**Table of calculated change in volume per atom and distance to the site's neighbours for point defects in crystals that contain niobium**

The table below lists the change in volume per atom and distance to the site's neighbours of 8 point defects in crystals that contain niobium, calculated at the PBEsol level with VASP 6.6.1.

| crystal | crystal structure | defect | change in volume (%) | mean distance to neighbours (Å) |
|---|---|---|---|---|
| NbCu3S4 | P-43m | Pb-doped, cell of 32 atoms | 3.24 | 2.9267 |
| Nb | bcc | Lu-doped, cell of 32 atoms | 1.14 | 2.9257 |
| TaNb3P4 | C2 | Zr-doped, cell of 32 atoms | 0.98 | 2.5731 |
| Ta4NbN5 | Amm2 | 10% O | 0.23 | 2.2332 |
| NbCu3Se4 | P-42m | Sb-doped, −3% biaxial strain in the (001) plane, cell of 32 atoms | 0.01 | 2.6838 |
| TaNbP2 | Imm2 | Ti-doped, cell of 36 atoms | -0.13 | 2.4972 |
| TaNbC2 | R-3m | 6.25% N | -0.17 | 2.2681 |
| TaNb2C3 | P-3m1 | Ti-doped, cell of 24 atoms | -0.75 | 2.1977 |

- Among the crystals in the table, Pb-doped NbCu3S4 has the largest distance to the site's neighbours (2.9267 Å), whereas Ti-doped TaNb2C3 has the smallest (2.1977 Å).
- In general, a larger distance to the site's neighbours goes along with a larger change in volume per atom in this set.
- For Ti-doped TaNbP2 and Ta4NbN5 with 10% O the tendency does not hold. With 2.4972 Å, the distance to the site's neighbours of Ti-doped TaNbP2 is larger than the 2.2332 Å of Ta4NbN5 with 10% O, yet its change in volume per atom, -0.13 %, is smaller than 0.23 %.
- Although Pb-doped NbCu3S4 and Lu-doped Nb have nearly the same distance to the site's neighbours (2.9267 Å and 2.9257 Å), their changes in volume per atom differ clearly, at 3.24 % and 1.14 %.
- For the 5 crystals that contain tantalum, the mean distance to the site's neighbours amounts to 2.3539 Å, whereas the other crystals have a mean of 2.8454 Å.